# Worked example: band gaps of crystals of two elements

This exercise uses 9 crystals of two elements. Their band gaps come from calculations with PBE+D2 in Quantum ESPRESSO 7.5. The crystal structures were relaxed beforehand with r2SCAN. The mean atomic mass is not a calculated result. It follows from the formula. With PBE+D2, calculated band gaps usually come out smaller than measured ones.

| crystal | mean atomic mass (u) | band gap (eV) |
|---|---|---|
| AgCl (Cmcm) | 71.66 | 0.5 |
| AgCl (CsCl type) | 71.66 | 0.6 |
| SiGe (zinc blende) | 50.36 | 0.6 |
| InF3 (R-3c) | 42.95 | 4.3 |
| Nb2O5 (P2/m) | 37.97 | 1.7 |
| FeF2 (rutile) | 31.28 | 0.5 |
| ScF3 (R-3c) | 25.49 | 6.3 |
| AlN (wurtzite) | 20.49 | 4.3 |
| BN (wurtzite) | 12.41 | 5.3 |

The band gap and the mean atomic mass mostly move in opposite ways. A crystal with a larger band gap usually has a lower mean atomic mass. Compare AgCl (CsCl type) and FeF2. The band gap is larger for AgCl (CsCl type), 0.6 eV against 0.5 eV. Still, the mean atomic mass of AgCl (CsCl type) is higher, 71.66 u against 31.28 u.